Shown below are 9 crystals that contain tantalum with their density and minimum optical phonon frequency. All values were calculated with PET-OMAD-S using UPET.

| crystal | structure | density (g/cm³) | min. optical phonon at Γ (cm⁻¹) |
|---|---|---|---|
| TaW2C | R-3m | 16.780 | 69 |
| TaRuSb | half-Heusler | 11.679 | 156 |
| Ta2CS | R-3m | 12.540 | 142 |
| Ta2O5 | Cmmm | 7.609 | 19 |
| TaMo3C4 | Cmmm | 10.346 | -182 |
| TaNbSe3 | P2_1/m | 8.672 | 76 |
| Zr3Ta2Nb2N7 | R3m | 9.903 | 69 |
| Ta2C3 | Pnma | 12.421 | 107 |
| TaMoSi2Ge2 | Cm | 9.072 | 146 |

The minimum optical phonon frequency does not follow the density in any clear way for these crystals. Of the crystals in the table, TaW2C has the highest density at 16.780 g/cm³, and Ta2O5 has the lowest, at 7.609 g/cm³. Grouping the table shows a mean density of 13.022 g/cm³ among the 4 crystals that contain carbon and of 9.387 g/cm³ among the remainder. Imaginary phonon frequencies appear in the table as negative values. Wherever they occur, the structure in its present form is not stable.